We calculated the net spin moment per atom and transverse speed of sound of 10 crystals that contain manganese with r2SCAN, running the calculations in the unnamed plane-wave code. The table gathers the results.

```json
[
  {"crystal": "MnAu (CsCl type)", "net moment per atom (μB)": 2.17, "transverse speed of sound (km/s)": 1.63},
  {"crystal": "Mn4Co3Pd (P4/mmm)", "net moment per atom (μB)": 2.16, "transverse speed of sound (km/s)": 3.36},
  {"crystal": "MnCo5Pt2 (I4/mmm)", "net moment per atom (μB)": 1.77, "transverse speed of sound (km/s)": 2.80},
  {"crystal": "MnCo2Sb (Heusler)", "net moment per atom (μB)": 1.50, "transverse speed of sound (km/s)": 3.10},
  {"crystal": "MnPtSb (half-Heusler)", "net moment per atom (μB)": 1.39, "transverse speed of sound (km/s)": 1.85},
  {"crystal": "MnNiSn (P6_3/mmc)", "net moment per atom (μB)": 1.31, "transverse speed of sound (km/s)": 2.08},
  {"crystal": "MnFePt6 (Fm-3m)", "net moment per atom (μB)": 1.20, "transverse speed of sound (km/s)": 2.21},
  {"crystal": "MnFePd6 (Fm-3m)", "net moment per atom (μB)": 1.18, "transverse speed of sound (km/s)": 2.49},
  {"crystal": "MnGaCo2 (Heusler)", "net moment per atom (μB)": 1.09, "transverse speed of sound (km/s)": 3.40},
  {"crystal": "Mn3Cd2Re3Ge4 (Cmmm)", "net moment per atom (μB)": 0.86, "transverse speed of sound (km/s)": 2.58}
]
```

The highest transverse speed of sound belongs to MnGaCo2 (3.40 km/s), the lowest to MnAu (1.63 km/s). The transverse speed of sound and the net spin moment per atom do not follow each other in any clear way across these crystals. If we take only the crystals that contain cobalt, there are 4 of them, and their mean transverse speed of sound is 3.17 km/s. The remaining ones come to 2.14 km/s.